### Density and volume per atom of crystals of space group Pm-3m that contain sulfur

Below you'll find density and volume per atom of 8 crystals of space group Pm-3m that contain sulfur, as calculated with SevenNet-l3i5 in SevenNet. Unlike the other columns, the mean atomic mass follows from the formula alone.

```
crystal    density (g/cm³)  volume per atom (Å³)  mean atomic mass (u)
Mg4SO3                3.21                11.448                    22
S                     3.13                17.015                    32
MgZn3S4               4.24                17.087                    44
Mg3ZnS4               3.13                17.650                    33
Zn3PbS4               5.64                19.577                    66
Sn3PbSeS3             5.88                26.085                    92
SnPb3S4               6.79                26.553                   109
Te5S3                 5.65                26.986                    92
```

Mostly, the crystals with a higher density also show a higher mean atomic mass. Compare Mg4SO3 with Mg3ZnS4: Mg4SO3 has the higher density, 3.21 g/cm³ against 3.13 g/cm³, while its mean atomic mass of 22 u is lower than the 33 u of Mg3ZnS4. The relation used throughout is simple: divide the mean atomic mass (in u) by the volume per atom (in Å³) and multiply by 1.6605 to get the density in g/cm³. For the 3 entries that contain lead, the mean density comes to 6.10 g/cm³. The remaining crystals average 3.87 g/cm³.